### Crystals that contain germanium: phonon-limited resistivity at 300 K and mean nearest-neighbour distance

I ran 16 crystals that contain germanium through the unnamed code at the PBEsol level. The table gives their phonon-limited resistivity at 300 K and mean nearest-neighbour distance.

\begin{tabular}{lrr}
\hline
crystal & resistivity from phonons at 300 K (μΩ cm) & mean nearest-neighbour distance (Å) \\
\hline
SrIrGe3 (I4mm) & 25.3 & 2.60 \\
TiGe2 (P6\_222) & 18.2 & 2.66 \\
SrNi2Ge2 (I4/mmm) & 29.2 & 2.53 \\
Zr3Ti3SiGe2 (P-62m) & 42.6 & 2.66 \\
Ti2VSi4Ge2 (C222) & 15.0 & 2.54 \\
BaCuGe3 (I4mm) & 13.3 & 2.67 \\
NiGe (Pnma) & 10.5 & 2.32 \\
TiWGe2 (P4mm) & 17.8 & 2.67 \\
NiPtGe (P4/nmm) & 11.7 & 2.38 \\
VGe (P2\_13) & 27.2 & 2.44 \\
Cu3Ge (I4/mmm) & 7.3 & 2.58 \\
TiTaSi2Ge2 (F222) & 14.8 & 2.57 \\
ZrCoGe2 (P4/nmm) & 21.3 & 2.53 \\
Ti2NbGe6 (C222) & 18.8 & 2.65 \\
TaGe (P2\_13) & 19.8 & 2.58 \\
CaCu2Ge2 (I4/mmm) & 9.9 & 2.56 \\
\hline
\end{tabular}

There is no clear trend between phonon-limited resistivity at 300 K and mean nearest-neighbour distance in these crystals. I split the table. The 3 crystals that contain copper average 10.2 μΩ cm in phonon-limited resistivity at 300 K. The remaining ones average 20.9 μΩ cm.